### The density, effective hole mass and minimum direct gap of crystals of space group Pm from calculation

For 12 crystals of space group Pm, the density, effective hole mass and minimum direct gap were computed at the PBEsol level with VASP 6.6.1. The values are given in the table.

```
crystal	density (g/cm³)	hole mass (mₑ)	minimum direct gap (eV)
Al8SbAs7	3.8	0.286	1.173
Si5SnC6	4.1	0.553	1.094
Al5Ga2InAs6P2	4.1	0.302	1.185
Al5GaSb3As3	4.2	0.154	0.505
Al6GaInN8	4.3	0.890	2.447
CsGeI2F	4.4	0.226	0.905
Sc2Al3Ga3N8	4.4	0.671	2.827
Sc2GaAsN4	4.6	1.130	1.266
Al3Ga2InSb6	4.9	0.098	0.561
HfMoO5	6.3	1.954	0.827
AlIn3N4	6.3	0.166	0.359
YScIn2N4	6.9	0.645	1.181
```

- The extremes of the effective hole mass were 1.954 mₑ for HfMoO5 and 0.098 mₑ for Al3Ga2InSb6.
- A larger minimum direct gap was, as a rule, accompanied by a larger effective hole mass.
- The comparison of Al5Ga2InAs6P2 with HfMoO5 ran counter to this: a minimum direct gap of 1.185 eV against 0.827 eV came with an effective hole mass of 0.302 mₑ against 1.954 mₑ, so the effective hole mass of Al5Ga2InAs6P2 was smaller.
- A mean effective hole mass of 0.179 mₑ was found for the 3 crystals that contain antimony, and one of 0.726 mₑ for the rest.